# Table of Poisson's ratio, transverse speed of sound and mean nearest-neighbour distance for crystals of space group R3 that contain oxygen

Below are the Poisson's ratio, transverse speed of sound and mean nearest-neighbour distance of 13 crystals of space group R3 that contain oxygen. None of these numbers are measured. They come from SevenNet-l3i5 calculations done in SevenNet.

| crystal | Poisson's ratio | transverse speed of sound (km/s) | mean nearest-neighbour distance (Å) |
|---|---|---|---|
| MgZnGeSnO6 | 0.3125 | 3.19 | 1.9711 |
| ScAlGaInO6 | 0.3053 | 3.92 | 1.9689 |
| Mg2TiGeO6 | 0.2920 | 4.32 | 1.9188 |
| HfZn2SiO6 | 0.3908 | 2.15 | 1.8927 |
| MgHgGeSnO6 | 0.3226 | 2.68 | 2.0058 |
| ScAl3Ga4O12 | 0.3031 | 4.27 | 1.9193 |
| Cd2BiSbO6 | 0.3446 | 2.18 | 2.1168 |
| MgZnSn2O6 | 0.3235 | 3.08 | 2.0612 |
| HfTiMn2O6 | 0.3478 | 2.91 | 2.0021 |
| MgCdGeSnO6 | 0.3060 | 3.16 | 2.0000 |
| Li2NbBiO6 | 0.3712 | 1.86 | 2.0555 |
| NaLiTaNbO6 | 0.2742 | 2.90 | 1.9857 |
| Ba3Mg2ZnB3O9F3 | 0.3311 | 2.66 | 1.7681 |

- The Poisson's ratio is highest for HfZn2SiO6, with 0.3908, and lowest for NaLiTaNbO6, with 0.2742.
- If you compare Poisson's ratios and transverse speeds of sound, the crystals with the higher Poisson's ratios mostly have the lower transverse speeds of sound.
- MgZnGeSnO6 goes against this. Its Poisson's ratio is higher than that of NaLiTaNbO6 (0.3125 against 0.2742), yet its transverse speed of sound is higher (3.19 km/s against 2.90 km/s).
- Along MgZnGeSnO6 0.3125, MgCdGeSnO6 0.3060, MgHgGeSnO6 0.3226, where one element goes down the group, the Poisson's ratio is not monotonic.
- Compare ScAl3Ga4O12 with MgCdGeSnO6: the Poisson's ratio is 0.3031 versus 0.3060, nearly equal, but the transverse speed of sound is 4.27 km/s versus 3.16 km/s.

Keep in mind that these results say nothing about whether each crystal can be made. Some of them exist only on paper.